## On the surface energy and mean nearest-neighbour distance of films with (010) faces

Here I collect 11 films with (010) faces together with their surface energy and mean nearest-neighbour distance. All values come from my own SevenNet-0 calculations in SevenNet.

| crystal | crystal structure | film | surface energy (J/m²) | mean nearest-neighbour distance (Å) |
|---|---|---|---|---|
| TaNb(010) | Cmmm | 13.9 Å | 2.3 | 2.81 |
| HfTiSi2(010) | Pmc2_1 | 10.2 Å | 2.1 | 2.52 |
| TaNbP2(010) | Pmm2 | 8.3 Å | 2.1 | 2.49 |
| TaNbAsP(010) | Imm2 | 3.4 Å | 1.5 | 2.50 |
| Fe4Ni(010) | Fmmm | 8.0 Å | 1.5 | 2.43 |
| PdPtSi2(010) | Pmc2_1 | 6.0 Å | 1.3 | 2.35 |
| ZrO2(010) | Pnma | 6.8 Å | 1.3 | 2.04 |
| WMoSi4(010) | Cmmm | 11.8 Å | 1.2 | 2.57 |
| LuTaO4(010) | Pc | 15.3 Å | 1.0 | 1.97 |
| La2MgTiO6(010) | P2_1/c | 11.1 Å | 1.0 | 2.04 |
| Zn3CdO4(010) | Cm | 6.6 Å | 0.7 | 1.96 |

- The surface energy ranges from 0.7 J/m² for Zn3CdO4(010) up to 2.3 J/m² for TaNb(010).
- Broadly, I see surface energy and mean nearest-neighbour distance rising and falling together here, in the sense that a higher surface energy tends to come with a larger mean nearest-neighbour distance.
- Compare Fe4Ni(010) and WMoSi4(010). The surface energy is 1.5 J/m² for Fe4Ni(010) and 1.2 J/m² for WMoSi4(010), the mean nearest-neighbour distance 2.43 Å and 2.57 Å. Here the crystal with the higher surface energy has the smaller mean nearest-neighbour distance, contrary to the trend.
- Of the crystals in the table, 4 contain oxygen. Their mean surface energy is 1.0 J/m², against 1.7 J/m² for the remaining ones.